**Films that contain aluminium and their calculated surface energy, electron affinity and minimum direct gap**

Listed below are the surface energy, electron affinity and minimum direct gap of 9 films that contain aluminium. The values were calculated with VASP at the PBE level.

```
crystal           crystal structure    film  surface energy (J/m²)  electron affinity (eV)  minimum direct gap (eV)
GaAlSb2(010)                     Cm   8.8 Å                   0.49                   3.950                    1.118
AlIn3P4(010)                     Cm   4.1 Å                   0.50                   3.606                    2.030
AlGaIn2As4(010)                  Cm  10.5 Å                   0.51                   4.131                    0.862
AlInAsP(11-20)                  R3m   6.2 Å                   0.59                   4.729                    0.542
Al5As2P3(11-20)                 R3m   4.0 Å                   0.63                   3.725                    2.216
Al2GaAsP2(11-20)               P3m1   5.9 Å                   0.81                   4.993                    0.514
AlB2P3(11-20)                  P3m1   6.8 Å                   0.86                   4.684                    0.784
ScAlO3(001)                    Pnma   7.5 Å                   1.57                   2.843                    3.621
GaAl3N4(11-20)                 R-3m   5.8 Å                   2.51                   4.405                    0.269
```

The minimum direct gaps range from 0.269 eV for GaAl3N4(11-20) to 3.621 eV for ScAlO3(001). A larger electron affinity is generally accompanied by a smaller minimum direct gap, although the trend is not strict. An exception is provided by AlInAsP(11-20) and GaAl3N4(11-20): AlInAsP(11-20) has the larger electron affinity (4.729 eV against 4.405 eV), yet its minimum direct gap is larger (0.542 eV against 0.269 eV).